The table lists 15 crystals that contain iodine with their elastic constant C33, elastic constant C11 and minimum direct gap, calculated with PBEsol in VASP.

| crystal | C33 (GPa) | C11 (GPa) | minimum direct gap (eV) |
|---|---|---|---|
| KNaI2 (R-3m) | 22.62 | 22.7 | 3.683 |
| LiI (wurtzite) | 23.70 | 22.3 | 4.317 |
| Cs3Rb2I3Br2 (I4/mmm) | 27.06 | 18.0 | 3.669 |
| Mg2AsI (R3m) | 28.05 | 56.9 | 0.670 |
| Cs3RbIBrCl2 (P4/mmm) | 31.69 | 29.4 | 4.121 |
| CsNaI2O8 (R-3m) | 33.31 | 26.9 | 2.321 |
| K3I2Br (P4/mmm) | 37.58 | 38.5 | 3.466 |
| RbNaI2O8 (R-3m) | 39.12 | 27.4 | 2.234 |
| LaI3 (P6_3/m) | 42.73 | 35.1 | 2.262 |
| BaICl (P4/nmm) | 49.60 | 43.8 | 3.441 |
| La2I3Br3 (P-6) | 51.05 | 39.9 | 2.604 |
| Ca2PI (P3m1) | 71.14 | 60.9 | 2.108 |
| LaSc2S4I (P4/mmm) | 71.39 | 88.7 | 0.684 |
| CsGeI2F (P4/mmm) | 73.22 | 58.4 | 0.520 |
| LuBi2IO4 (P4/mmm) | 87.53 | 168.7 | 1.832 |

A higher elastic constant C11 tends to go with a smaller minimum direct gap in this table. The tendency does not hold for BaICl and RbNaI2O8. Although BaICl has the higher elastic constant C11, 43.8 GPa compared with 27.4 GPa, its minimum direct gap of 3.441 eV is larger than the 2.234 eV of RbNaI2O8. The largest minimum direct gap belongs to LiI, at 4.317 eV. The smallest belongs to CsGeI2F, at 0.520 eV. The 4 crystals that contain bromine have a mean minimum direct gap of 3.465 eV, the others one of 2.188 eV.